Point defects in crystals that contain aluminium: defect formation energy and gap between filled and empty levels

This table gives defect formation energy and gap between filled and empty levels for 10 point defects in crystals that contain aluminium. They were computed in VASP at the PBEsol level.

```
crystal     crystal structure                                                     defect  defect formation energy (eV)  gap between filled and empty levels (eV)
AlGaIn2O6                  R3                               Ga vacancy, cell of 39 atoms                          9.21                                     0.000
Al2Ga2SiO8               C2/m        O vacancy (next to 1 Ga and 2 Si), cell of 25 atoms                          4.86                                     2.670
AlGa3GeO8                  Cm                  O vacancy (site 4 of 8), cell of 25 atoms                          4.29                                     2.489
AlGa2As2P                  Pm  P-on-Al antisite (next to 1 As and 3 P), cell of 24 atoms                          2.62                                     0.000
AlIn2Sb3                I-4m2                               Al vacancy, cell of 29 atoms                          2.28                                     0.000
AlIn4AsP4                 R3m           P-on-In antisite (site 4 of 4), cell of 30 atoms                          1.86                                     0.284
AlGaInN3                 P3m1                           H interstitial, cell of 25 atoms                          1.71                                     0.000
Al4GaSb5                  R3m          Ga-on-Al antisite (site 2 of 4), cell of 40 atoms                          0.01                                     0.590
Al3GaAs2P2                 Cm                        Al-on-Ga antisite, cell of 32 atoms                         -0.31                                     1.317
AlGaIn2P4                P3m1          Al-on-In antisite (site 1 of 2), cell of 32 atoms                         -0.84                                     0.855
```

Within this table, the defect formation energy does not follow the gap between filled and empty levels in any clear way. Of the crystals, 3 contain oxygen. Their mean gap between filled and empty levels is 1.720 eV, compared with 0.435 eV for the remainder. Only neutral defects are considered. Atoms removed or added are exchanged with the pure elements.